The following table gives 13 crystals of space group P-3m1 that contain oxygen together with their longitudinal speed of sound, bulk modulus and mean nearest-neighbour distance, as obtained from SevenNet-0 calculations run in SevenNet 0.13.0.

```
crystal,longitudinal speed of sound (km/s),bulk modulus (GPa),mean nearest-neighbour distance (Å)
AlInCu2O4,5.76,139,1.919
Ba2CaHf3O9,6.11,165,2.252
Na2FeCoO4,5.79,94,2.146
Y2O3,5.95,141,2.289
K2Si2Sn2O7,4.52,44,1.922
Ba3Sc2HfO9,5.79,122,2.269
Ba2CoCuO6,4.07,69,2.086
ScAlCu2O4,6.62,140,1.899
Sr3Hf2NbO9,6.13,157,2.227
K2Si2Ge2O7,5.05,47,1.884
Ba3NbSn2O9,5.50,105,2.256
Ba3HfTi2O9,6.57,161,2.187
YScGa2O6,7.17,167,2.006
```

As a rule, though not without exceptions, the crystals whose bulk modulus is higher also have a higher longitudinal speed of sound. Ba2CaHf3O9 and ScAlCu2O4 are an example that does not fit. Although the bulk modulus of Ba2CaHf3O9 is higher (165 GPa, versus 140 GPa for ScAlCu2O4), its longitudinal speed of sound is lower (6.11 km/s, versus 6.62 km/s).